Here 8 crystals of three elements are set side by side by their formation energy and degree of spin polarisation near the Fermi level. Every value was computed with PBE using VASP.

```
crystal,structure,formation energy (eV/atom),degree of spin polarisation (%)
Mn4Bi3As,P-6m2,0.14,11.3
Mn2NiSn,Ama2,0.02,11.4
MgCoAu,Amm2,-0.04,50.2
Mn3CrTe4,C2/m,-0.12,68.2
Cr2NiTe4,C2/m,-0.17,11.2
BaCo2As2,I4/mmm,-0.61,26.1
SrRuO3,cubic perovskite,-1.78,9.0
NdCuO2,I4_1/amd,-2.02,90.4
```

No consistent relation between the formation energy and the degree of spin polarisation near the Fermi level emerges from these values. At one end of the range stands NdCuO2, whose degree of spin polarisation near the Fermi level of 90.4 % is the highest here. At the other end is SrRuO3, with 9.0 %.